Calculated shear modulus, density, elastic constant C44 and mean nearest-neighbour distance for crystals that contain aluminium

The shear modulus, density, elastic constant C44 and mean nearest-neighbour distance in the following table were computed in VASP with r2SCAN+rVV10, for 12 crystals that contain aluminium.

| crystal | shear modulus (GPa) | density (g/cm³) | C44 (GPa) | mean nearest-neighbour distance (Å) |
|---|---|---|---|---|
| AlSb (zinc blende) | 32.01 | 4.2 | 41.0 | 2.6705 |
| TaAlRu2 (Heusler) | 152.05 | 11.8 | 147.2 | 2.6593 |
| Y6AlGaC2 (Fm-3m) | 71.39 | 4.7 | 66.3 | 2.6314 |
| AlRu2Mo (Heusler) | 99.67 | 9.6 | 124.3 | 2.6296 |
| Al2Ru (I4/mmm) | 139.47 | 6.3 | 186.2 | 2.5824 |
| AlRu (CsCl type) | 120.86 | 8.0 | 140.8 | 2.5804 |
| Al2Ru (antifluorite) | 44.98 | 5.2 | 44.4 | 2.5165 |
| Al2Cu (antifluorite) | 64.32 | 4.2 | 71.1 | 2.4781 |
| AlNi (CsCl type) | 85.57 | 6.1 | 137.6 | 2.4743 |
| Al4Se3S (P3m1) | 19.30 | 3.2 | 8.6 | 2.4120 |
| AlGa2SbP2 (P3m1) | 45.31 | 4.2 | 38.3 | 2.4013 |
| Al3P2N (P3m1) | 55.22 | 2.6 | 49.0 | 2.1262 |

As a rule, a higher shear modulus goes with a higher elastic constant C44 in this table, with some exceptions. Compare TaAlRu2 and Al2Ru (I4/mmm): the shear modulus is higher for TaAlRu2 (152.05 GPa, against 139.47 GPa), but the elastic constant C44 is lower (147.2 GPa, against 186.2 GPa). The lowest elastic constant C44 belongs to Al4Se3S, at 8.6 GPa. The highest belongs to Al2Ru (I4/mmm), at 186.2 GPa.